Results for carbon vacancies: gap between filled and empty levels, maximum shift of a host atom and outward shift of the neighbours

We ran PBE calculations in VASP 6.6.1 for 9 carbon vacancies, and the table gives their gap between filled and empty levels, maximum shift of a host atom and outward shift of the neighbours.

```
crystal   crystal structure                                                                               defect  gap between filled and empty levels (eV)  max. shift of a host atom (Å)  mean outward shift of neighbours (Å)
Si4SnC5                P3m1                                            C vacancy (site 4 of 5), cell of 29 atoms                                      0.00                            0.2                                -0.014
Si6GeC5                P31m                                            C vacancy (site 2 of 2), cell of 35 atoms                                      0.00                            0.2                                -0.108
HfSiC2                  R3m                                  C vacancy (next to 3 Hf and 1 Si), cell of 27 atoms                                      0.33                            0.2                                -0.016
SiC7                  P-42m     C vacancy (site 2 of 3), −1% biaxial strain in the (001) plane, cell of 31 atoms                                      0.71                            0.2                                 0.037
SiC4                    R3m                                            C vacancy (site 4 of 8), cell of 39 atoms                                      0.11                            0.3                                 0.211
SiC2                   P3m1  C vacancy (site 1 of 4), −1.2% biaxial strain in the (0001) plane, cell of 23 atoms                                      0.24                            0.3                                 0.214
SiSnC2                 P3m1                                  C vacancy (next to 3 Si and 1 Sn), cell of 31 atoms                                      1.14                            0.5                                 0.284
VSbC2                   R3m                                            C vacancy (4-fold site), cell of 27 atoms                                      0.00                            0.6                                -0.352
MgPbC2N4               C2/m                                                          C vacancy, cell of 31 atoms                                      0.00                            0.8                                -0.663
```

In most pairs, the crystal with the larger gap between filled and empty levels also has the larger outward shift of the neighbours. The tendency does not hold for the C vacancy in HfSiC2 and the C vacancy in SiC4. The gap between filled and empty levels of the C vacancy in HfSiC2 is larger, at 0.33 eV against 0.11 eV, but its outward shift of the neighbours is smaller: -0.016 Å against 0.211 Å.